For this screening we calculated the ionisation energy, electron affinity and minimum direct gap of 10 films that contain aluminium using HSEsol as implemented in the unnamed code, and the results are collected in the table. Before these calculations, all structures had been relaxed with PBE.

| crystal | crystal structure | film | ionisation energy (eV) | electron affinity (eV) | minimum direct gap (eV) |
|---|---|---|---|---|---|
| KAlF4(100) | – | 7 Å, F at the surface | 10.7 | 2.2 | 8.507 |
| KAlHF3(100) | – | 7 Å, H at the surface | 8.1 | 1.2 | 7.339 |
| AlInO3(11-20) | R3m | 11.5 Å | 7.5 | 4.5 | 2.978 |
| ZnAlInO4(11-20) | R3m | 4.9 Å | 6.7 | 4.1 | 2.678 |
| ScAlIn2N4(010) | Cm | 6.9 Å | 5.6 | 3.4 | 2.214 |
| Al2Ga2InSb5(11-20) | R3m | 8.9 Å | 5.1 | 3.8 | 1.530 |
| AlInCu2O4(11-20) | P-3m1 | 4.7 Å | 5.3 | 3.8 | 1.486 |
| Sc3AlN4(010) | C2/m | 4.7 Å | 4.0 | 2.8 | 1.281 |
| AlIn4Sb3As2(11-20) | R3m | 9.0 Å | 5.1 | 3.9 | 1.264 |
| AlGa2In2As5(11-20) | R3m | 6.3 Å | 5.5 | 4.5 | 1.194 |

- As a rule, though not without exceptions, a crystal with a higher ionisation energy in this table also has a larger minimum direct gap.
- An exception to this trend shows up with AlGa2In2As5(11-20) and Al2Ga2InSb5(11-20). Although AlGa2In2As5(11-20) has the higher ionisation energy of the two (5.5 eV against 5.1 eV), its minimum direct gap is smaller, at 1.194 eV against 1.530 eV.
- The mean minimum direct gap is 1.906 eV among the 7 crystals that contain indium and 5.709 eV among the rest.
- Among these crystals, KAlF4(100) has the largest minimum direct gap, at 8.507 eV, while AlGa2In2As5(11-20) has the smallest minimum direct gap, at 1.194 eV.